### Crystals that contain iron: degree of spin polarisation near the Fermi level and formation energy

The degree of spin polarisation near the Fermi level and formation energy of 13 crystals that contain iron were computed at the PBE level with SIESTA. The table below collects the results.

```
crystal             degree of spin polarisation (%)  formation energy (eV/atom)
FeSb2 (Pnnm)                                  72.62                        0.10
FeRuBi2O6 (R3)                                39.69                       -1.17
FeCo (WC type)                                75.78                        0.10
TaFeN2 (P-6m2)                                36.78                       -0.67
FeCo3B4 (Pm)                                  49.49                       -0.40
Fe3CoPt4 (C2/m)                               42.50                       -0.24
FeCo2S4 (C2/m)                                19.16                       -0.45
Fe2CoRh (Cmcm)                                69.63                       -0.06
Fe2CoNi (Cmmm)                                64.27                       -0.02
TaFeSn2O6 (P4/mmm)                            47.39                       -1.76
Mn2FeNi4Pt (P4mm)                             40.97                       -0.04
Fe2CoPd (P4/mmm)                              57.37                       -0.05
FeRu2Si (Heusler)                             64.14                       -0.36
```

Crystals with a higher formation energy mostly had a higher degree of spin polarisation near the Fermi level as well. One exception was Mn2FeNi4Pt: its formation energy was higher than that of FeRu2Si (-0.04 eV/atom against -0.36 eV/atom), yet its degree of spin polarisation near the Fermi level was lower (40.97 % against 64.14 %). The calculated degree of spin polarisation near the Fermi level was highest for FeCo (75.78 %) and lowest for FeCo2S4 (19.16 %).